The table lists the density and maximum zone-centre phonon frequency without LO shift of 12 crystals of space group C2/m that contain sulfur, calculated with MACE-MPA-0 in MACE 0.3.16.

```
crystal     density (g/cm³)  max. phonon at Γ, no LO shift (cm⁻¹)
MgZn2Cd2S5             4.82                                 277.9
Li2ScSbS4              3.30                                 302.2
Sc2Ti2S7               2.57                                 395.2
La2AlGaS6              4.44                                 334.2
Zr2HfVS8               4.13                                 317.5
Zr2HfMoS8              4.43                                 317.9
K2LaLuS4               3.97                                 259.3
BaSc2ZrS4              4.16                                 311.7
Li2ScAsS4              3.00                                 321.9
TiPt2SnS8              5.27                                 324.4
VMoSn2S8               4.06                                 306.9
Li2YScS4               2.97                                 319.0
```

In this table, the maximum zone-centre phonon frequency without LO shift and the density show no clear relation. TiPt2SnS8 and Li2YScS4 have nearly the same maximum zone-centre phonon frequency without LO shift (324.4 cm⁻¹ and 319.0 cm⁻¹) but clearly different densities (5.27 g/cm³ and 2.97 g/cm³).